## Crystals that contain tellurium, calculated Young's modulus and volume per atom

The table below lists the Young's modulus and volume per atom of 7 crystals that contain tellurium, calculated at the SevenNet-l3i5 level with SevenNet 0.13.0.

```
crystal       structure  Young's modulus (GPa)  volume per atom (Å³)
Pb2TeS           P4/mmm                   50.9                 31.52
MgZn7Cd2Te10         Pm                   44.1                 31.37
ZnHgTeSe           Pmm2                   40.1                 29.97
Mg2TeS           P4/mmm                   78.4                 22.30
Mg2Cd2TeS3         Pmmm                   69.7                 21.71
MoTe2O9            Cmmm                  234.6                 15.14
Ca2HfTeO6          C2/m                  168.1                 13.66
```

On the whole, crystals with a larger volume per atom have a lower Young's modulus. Compare Pb2TeS with ZnHgTeSe: volume per atom 31.52 Å³ against 29.97 Å³, Young's modulus 50.9 GPa against 40.1 GPa. Here the larger volume per atom comes with a higher Young's modulus, contrary to the tendency. For volume per atom, the extremes are Pb2TeS at 31.52 Å³ and Ca2HfTeO6 at 13.66 Å³, the former being the largest and the latter the smallest in the table.